## A table of maximum atomic spin moment, degree of spin polarisation near the Fermi level and density of states near the Fermi level for crystals that contain nickel

We begin with a table of 14 crystals that contain nickel and their maximum atomic spin moment, degree of spin polarisation near the Fermi level and density of states near the Fermi level. The values come from calculations with optB88-vdW, carried out in VASP. Before these calculations, the structures had been relaxed with another method, PBEsol. Unlike the other columns, the mean atomic mass does not come from the calculations but from the formula of each crystal.

| crystal | structure | mean atomic mass (u) | max. spin moment of an atom (μB) | degree of spin polarisation (%) | DOS within 0.2 eV of the Fermi level (states/eV per atom) |
|---|---|---|---|---|---|
| Mn2CdNi4Si | R-3m | 60.64 | 3.259 | 18 | 0.63 |
| FeCoNiPt | Pmmm | 92.14 | 2.821 | 37 | 0.68 |
| MnNi2Ge | Heusler | 61.24 | 3.260 | 26 | 0.69 |
| MnFe2CoNi4 | Pmmm | 57.54 | 3.093 | 39 | 0.91 |
| Fe2Ni3Pt3 | P4mm | 109.13 | 2.964 | 56 | 0.97 |
| Mn3Co3Ni2N2 | P-4m2 | 48.70 | 2.496 | 5 | 0.98 |
| MnCoNiPt | Pmmm | 91.91 | 2.845 | 35 | 1.09 |
| Mn3Co3Ni2N2 | P4mm | 48.70 | 2.491 | 29 | 1.18 |
| CoNi2Cu | P2/m | 59.97 | 1.585 | 71 | 1.30 |
| CoNi2Pt | P2/m | 92.85 | 1.664 | 68 | 1.34 |
| CoNiCuPt | Pmmm | 94.06 | 1.721 | 63 | 1.34 |
| MnCoNi2 | P2/m | 57.81 | 2.386 | 3 | 1.36 |
| CoNi2Pd | P2/m | 70.68 | 1.740 | 78 | 1.38 |
| Co2Ni3Pt3 | P4mm | 109.90 | 1.778 | 63 | 1.45 |

The density of states near the Fermi level and the maximum atomic spin moment tend to move in opposite directions: where the density of states near the Fermi level is higher, the maximum atomic spin moment is mostly smaller. We should not read too much into this tendency. For Co2Ni3Pt3 the density of states near the Fermi level is 1.45 states/eV per atom and for CoNi2Cu it is 1.30 states/eV per atom, so Co2Ni3Pt3 has the higher density of states near the Fermi level. Its maximum atomic spin moment, however, is larger, at 1.778 μB against 1.585 μB.

MnFe2CoNi4 and FeCoNiPt also go against the tendency. MnFe2CoNi4 has the higher density of states near the Fermi level of the two, 0.91 states/eV per atom compared with 0.68 states/eV per atom, but its maximum atomic spin moment of 3.093 μB is larger than the 2.821 μB of FeCoNiPt. The maximum atomic spin moment of MnNi2Ge, 3.260 μB, is the largest in the table, while that of CoNi2Cu, 1.585 μB, is the smallest. A similar density of states near the Fermi level does not mean a similar maximum atomic spin moment. CoNi2Pt (1.34 states/eV per atom) and MnCoNi2 (1.36 states/eV per atom) show this, with maximum atomic spin moments of 1.664 μB and 2.386 μB.